This page collects 10 films that contain silver together with their surface energy, density of states near the Fermi level and work function, which we calculated with PBEsol using SIESTA 5.4.2.

| crystal | crystal structure | film | surface energy (J/m²) | DOS within 0.2 eV of the Fermi level (states/eV per atom) | work function (eV) |
|---|---|---|---|---|---|
| AgRu3(110) | P4/mmm | 5.7 Å | 2.69 | 1.4 | 4.6 |
| CoCuAg2(100) | Ama2 | 6.5 Å | 1.53 | 1.1 | 4.7 |
| Al5Cu4Ag(010) | Cm | 6.1 Å | 1.52 | 0.3 | 4.5 |
| ScAlAg2(110) | Heusler | 6.9 Å | 1.47 | 0.5 | 3.7 |
| CuAg(001) | P4/nmm | 21.5 Å | 1.32 | 0.3 | 4.3 |
| LaAg2(110) | Imma | 6.0 Å | 1.31 | 0.9 | 3.0 |
| CrAg2O2(10-10) | P-3m1 | 10.1 Å | 1.28 | 0.3 | 4.4 |
| ScAlCdAg(110) | F-43m | 4.7 Å | 1.23 | 0.7 | 4.0 |
| Li2ScAg2(110) | C2/m | 6.9 Å | 1.20 | 0.7 | 2.3 |
| Li2AgSn(110) | F-43m | 4.7 Å | 0.86 | 0.4 | 3.7 |

Of all the crystals in the table, CoCuAg2(100) has the largest work function at 4.7 eV, while Li2ScAg2(110) has the smallest at 2.3 eV. Sorting the table by surface energy shows the work function mostly rising with it, so crystals with a higher surface energy usually have a larger work function. ScAlAg2(110) and CrAg2O2(10-10) break the pattern: ScAlAg2(110) has the higher surface energy of the two (1.47 J/m² versus 1.28 J/m²), and still its work function (3.7 eV) is smaller than that of CrAg2O2(10-10) (4.4 eV).